Crystals of space group C2/m compared by density, maximum atomic spin moment and mean nearest-neighbour distance

Using VASP 6.6.1, the density, maximum atomic spin moment and mean nearest-neighbour distance of 14 crystals of space group C2/m were calculated with PBEsol. The results are set out in the table below. Unlike the other columns, the mean atomic mass was not calculated but taken from the formula.

```
crystal     density (g/cm³)  max. spin moment of an atom (μB)  mean atomic mass (u)  mean nearest-neighbour distance (Å)
Mn2PdPt                11.8                              3.63                   103                                 2.65
Co5NiIr2               13.3                              1.76                    92                                 2.52
Ni5Pd2                 10.3                              0.72                    72                                 2.52
Mn3Ni8Pt               10.2                              3.15                    69                                 2.48
SrScFe4Ge4              6.8                              1.22                    65                                 2.45
FeAgO2                  7.3                              1.44                    49                                 2.09
MgVO2                   4.8                              2.16                    27                                 2.06
Mg3CuO4                 4.5                              0.59                    25                                 2.05
La2FeCoO6               7.4                              2.71                    49                                 2.01
Hf2TiVO8                7.2                              0.96                    49                                 1.96
Li2CrCoO4               4.8                              2.59                    24                                 1.96
FeAgPd2O4               7.4                              1.70                    55                                 1.94
Mn3CrAgO8               4.8                              2.71                    35                                 1.93
VO2                     4.1                              1.11                    28                                 1.80
```

Looking down the column for density, we find the highest value for Co5NiIr2 (13.3 g/cm³) and the lowest for VO2 (4.1 g/cm³). As a rule, though not always, the crystals whose mean atomic mass is higher are also those whose density is higher.

Compare SrScFe4Ge4 with La2FeCoO6. The mean atomic mass of SrScFe4Ge4 is 65 u, that of La2FeCoO6 49 u, and yet the density of SrScFe4Ge4 (6.8 g/cm³) is lower than that of La2FeCoO6 (7.4 g/cm³). Why is SrScFe4Ge4 less dense than La2FeCoO6 when its atoms are heavier? Its atoms take up more room, 15.72 Å³ per atom compared with 11.03 Å³, and since density is mean atomic mass over volume per atom, that accounts for the difference. The mean density is 11.3 g/cm³ for the 3 crystals that contain nickel and 6.4 g/cm³ for the rest of the table.